# Point defects in crystals that contain boron with their calculated change in volume per atom, distance to the site's neighbours, density of states near the Fermi level and substitution energy

The change in volume per atom, distance to the site's neighbours, density of states near the Fermi level and substitution energy of 11 point defects in crystals that contain boron are collected here. Each value is the result of a calculation with r2SCAN in the unnamed code.

```
crystal,crystal structure,defect,change in volume (%),mean distance to neighbours (Å),DOS within 0.4 eV of the Fermi level (states/eV per atom),substitution energy (eV)
WB2,P6_3/mmc,"V-doped, cell of 48 atoms",-0.58,2.304,0.26,-1.38
ScB2,P6/mmm,"O-doped, cell of 24 atoms",0.79,2.071,0.25,-0.54
GaB2Sb2As,P3m1,"Si-doped, cell of 24 atoms",4.03,2.525,0.15,-0.31
TiB,Pnma,"Nb-doped, cell of 32 atoms",0.52,2.403,0.47,0.05
ThWB4,Cmmm,"La-doped, cell of 24 atoms",0.40,2.927,0.27,0.43
NbB,Cmcm,"P-doped, cell of 28 atoms",1.85,2.064,0.27,0.73
WB3,R-3m,"C-doped, cell of 32 atoms",-0.40,1.656,0.12,1.49
Ru2B3,P6_3/mmc,"Al-doped, cell of 40 atoms",2.43,2.324,0.22,1.54
W2B,I4/mcm,"Ga-doped, cell of 24 atoms",3.00,2.480,0.51,2.37
HfB2,P6/mmm,"W-doped, cell of 24 atoms",-1.81,2.479,0.15,2.88
NiB,Cmcm,"Ag-doped, cell of 24 atoms",4.12,2.298,0.32,3.28
```

- The distance to the site's neighbours ranges from 1.656 Å for C-doped WB3 to 2.927 Å for La-doped ThWB4.
- Sorted by distance to the site's neighbours, the crystals show no orderly pattern in their densities of states near the Fermi level.
- Compare Si-doped GaB2Sb2As and Ga-doped W2B. Their distances to the site's neighbours nearly match at 2.525 Å and 2.480 Å, while their densities of states near the Fermi level are 0.15 states/eV per atom and 0.51 states/eV per atom.

All defects here are neutral, and their energies refer to exchange of atoms with the pure elements.